The table lists the Fermi velocity, mean nearest-neighbour distance and formation energy of 9 crystals of two elements, calculated with MS-B86bl in VASP 6.6.1.

| crystal | mean Fermi velocity (×10⁵ m/s) | mean nearest-neighbour distance (Å) | formation energy (eV/atom) |
|---|---|---|---|
| VCo3 (Cu3Au type) | 3.201 | 2.46 | -0.1760 |
| GaP (NiAs type) | 7.619 | 2.56 | 0.0793 |
| InAs (NiAs type) | 7.648 | 2.86 | 0.0044 |
| Fe3Mo (Cu3Au type) | 4.061 | 2.54 | 0.1358 |
| Fe3Pt (Cu3Au type) | 3.137 | 2.63 | -0.1350 |
| Zn2Ge (antifluorite) | 10.564 | 2.59 | 0.0934 |
| Zn2Si (antifluorite) | 10.240 | 2.54 | 0.1868 |
| Zn2Sn (antifluorite) | 11.477 | 2.76 | 0.1441 |
| YGe (Cmcm) | 4.835 | 2.82 | -0.9515 |

Crystals with a higher formation energy mostly have a higher Fermi velocity as well. An exception: the formation energy of Fe3Mo is higher than that of InAs (0.1358 eV/atom against 0.0044 eV/atom), but its Fermi velocity is lower (4.061 ×10⁵ m/s against 7.648 ×10⁵ m/s). The tendency fails for Fe3Pt and YGe too: with -0.1350 eV/atom against -0.9515 eV/atom, Fe3Pt has the higher formation energy, but with 3.137 ×10⁵ m/s against 4.835 ×10⁵ m/s, its Fermi velocity is lower than that of YGe. Of the crystals, 3 contain zinc. Their mean Fermi velocity is 10.760 ×10⁵ m/s, against 5.083 ×10⁵ m/s for the others.